Consider the following 7 crystals that contain selenium. Their formation energy, density of states near the Fermi level and band gap were calculated using GPAW at the PBE level, and the results are given in the table. Unlike the other columns, the mean atomic mass needs no calculation beyond the formula itself.

```
crystal              formation energy (eV/atom)  DOS within 0.2 eV of the Fermi level (states/eV per atom)  band gap (eV)  mean atomic mass (u)
Li2ScTaSe4 (P2/m)                       −1.2059                                                        0.4          0.000                 69.46
Ta2Se (P4/nmm)                          −0.4502                                                        0.6          0.000                146.96
BiSbTe2Se (Imm2)                        −0.0314                                                        0.6          0.000                132.98
Hf2TiSe6 (Immm)                         −0.8646                                                        0.5          0.000                 97.63
La2AlFeSe6 (P4/mmm)                     −0.9615                                                        0.7          0.000                 83.45
W4BSe (I-4m2)                            0.8074                                                        0.8          0.000                137.52
Ta2Se5 (P2/m)                           −0.3887                                                        0.6          0.000                108.11
```

As a general tendency, where the formation energy is higher, the mean atomic mass is higher too. Compare BiSbTe2Se with Ta2Se: BiSbTe2Se has the higher formation energy, −0.0314 eV/atom as against −0.4502 eV/atom, and yet its mean atomic mass (132.98 u) is lower than that of Ta2Se (146.96 u). Looking down the formation energy column, the values run from −1.2059 eV/atom for Li2ScTaSe4 up to 0.8074 eV/atom for W4BSe.